Computed volume per atom, minimum direct gap and effective electron mass of crystals of space group Pm that contain sulfur

The table below lists the volume per atom, minimum direct gap and effective electron mass of 7 crystals of space group Pm that contain sulfur, calculated with PBEsol in VASP.

| crystal | volume per atom (Å³) | minimum direct gap (eV) | electron mass (mₑ) |
|---|---|---|---|
| Cd6TeSe3S2 | 27.948 | 0.31 | 0.1 |
| Cd8Se7S | 27.794 | 0.56 | 0.1 |
| Mg2Zn2Te3S | 27.937 | 0.52 | 0.1 |
| NaAuH2S2 | 16.680 | 1.07 | 0.2 |
| NaAgH2S2 | 17.162 | 1.58 | 0.3 |
| NaCuH2S2 | 15.639 | 1.50 | 0.3 |
| Rb2S3N2O3 | 21.794 | 1.25 | 1.2 |

On the whole, the effective electron mass follows the minimum direct gap. Where the minimum direct gap is larger, the effective electron mass is usually larger too. Not every pair follows it, however. For NaAgH2S2 the minimum direct gap is 1.58 eV and for Rb2S3N2O3 it is 1.25 eV, so NaAgH2S2 has the larger minimum direct gap, but its effective electron mass of 0.3 mₑ is smaller than the 1.2 mₑ found for Rb2S3N2O3.